Crystals that contain zinc and their effective electron mass, effective hole mass and band gap

Below, 6 crystals that contain zinc are compared by their effective electron mass, effective hole mass and band gap. Every entry is a calculated result, obtained with PBEsol in VASP 6.6.1. Before these calculations, all structures were relaxed with r2SCAN.

```
crystal	structure	electron mass (mₑ)	hole mass (mₑ)	band gap (eV)
Ti2ZnGeO6	R3	1.812	6.69	1.407
CsLiZnF4	P4/mmm	0.520	1.65	3.861
Zn2Ge2AsP3	C2	0.219	0.17	0.985
Mg3Zn2Cd3S8	Pm	0.179	0.50	1.790
Mg3Zn2Cd3Se8	Pm	0.109	0.31	1.144
Mg3Zn2Cd3Te8	Pm	0.098	0.26	1.050
```

Crystals with a larger effective electron mass tend to have a larger effective hole mass as well. Zn2Ge2AsP3 and Mg3Zn2Cd3Se8 run against this tendency. Zn2Ge2AsP3 has the larger effective electron mass (0.219 mₑ against 0.109 mₑ), yet its effective hole mass is smaller (0.17 mₑ against 0.31 mₑ). The mean effective electron mass is 0.129 mₑ for the 3 crystals that contain cadmium. It is 0.850 mₑ for all other crystals in the table. In the sequence Mg3Zn2Cd3S8 0.179 mₑ, Mg3Zn2Cd3Se8 0.109 mₑ, Mg3Zn2Cd3Te8 0.098 mₑ, each replacement down the group lowers the effective electron mass.